### A table of effective electron mass and lattice parameter a for crystals of space group Pm that contain phosphorus

The table gives calculated effective electron mass and lattice parameter a for 6 crystals of space group Pm that contain phosphorus. The calculations were done in Quantum ESPRESSO 7.5 at the PBEsol level. The mean atomic mass in the table is not a calculated result, since it follows directly from the formula.

```
crystal,electron mass (mₑ),a (Å),mean atomic mass (u)
Ga5InAs3P3,0.05,6.882,65
AlIn3P4,0.10,6.684,62
YAlGa2P4,0.12,6.490,47
Al3GaSbAs2P,0.18,5.721,57
Ca12As3PN4,0.36,6.625,40
Cs2PNO6,1.04,5.070,41
```

Of all the crystals in the table, Cs2PNO6 has the largest effective electron mass (1.04 mₑ) and Ga5InAs3P3 the smallest (0.05 mₑ). Crystals with a higher mean atomic mass mostly have a smaller effective electron mass. Al3GaSbAs2P and YAlGa2P4 depart from this pattern. The mean atomic mass is higher for Al3GaSbAs2P (57 u) than for YAlGa2P4 (47 u), yet the effective electron mass of Al3GaSbAs2P, at 0.18 mₑ, is larger than the 0.12 mₑ found for YAlGa2P4.